### Crystals that contain arsenic: volume per atom, elastic constant C44 and elastic constant C11

For 11 crystals that contain arsenic, the table gives the volume per atom, elastic constant C44 and elastic constant C11 as calculated in UPET 0.3.1 at the PET-OMat-S+D3(BJ) level. Not all of these crystals are necessarily possible to make, and calculations of this kind cannot decide this. Some exist only on paper.

```
crystal            volume per atom (Å³)  C44 (GPa)  C11 (GPa)
AlGa4InAs6 (R3)                    23.8       30.1        115
Al7Sb3As4 (R3m)                    25.4       29.4        111
AlInSbAs (P3m1)                    28.6       20.3         89
MgCdSn2As4 (I-4)                   27.9       29.1         68
TaNb2AsO10 (P-4)                   13.5       40.4        139
Ga5AsP4 (I-4)                      20.7       62.2        132
AlGaSbAs (R3m)                     26.1       28.2        110
AlIn3Sb3As (R3m)                   31.8       18.2         82
Al3Ga3AsP5 (P3m1)                  20.6       37.0        147
Ca3AsN (Pm-3m)                     20.8       51.1        157
Al5As2P3 (I-4m2)                   21.2       57.6        150
```

Crystals with a larger volume per atom mostly have a lower elastic constant C44. Al5As2P3 and Al3Ga3AsP5 go against this tendency. Al5As2P3 has the larger volume per atom (21.2 Å³ against 20.6 Å³), yet its elastic constant C44 is higher: 57.6 GPa against 37.0 GPa. The volume per atom is largest for AlIn3Sb3As, at 31.8 Å³, and smallest for TaNb2AsO10, at 13.5 Å³. The mean volume per atom is 28.0 Å³ among the 4 crystals that contain antimony and 21.2 Å³ among the rest.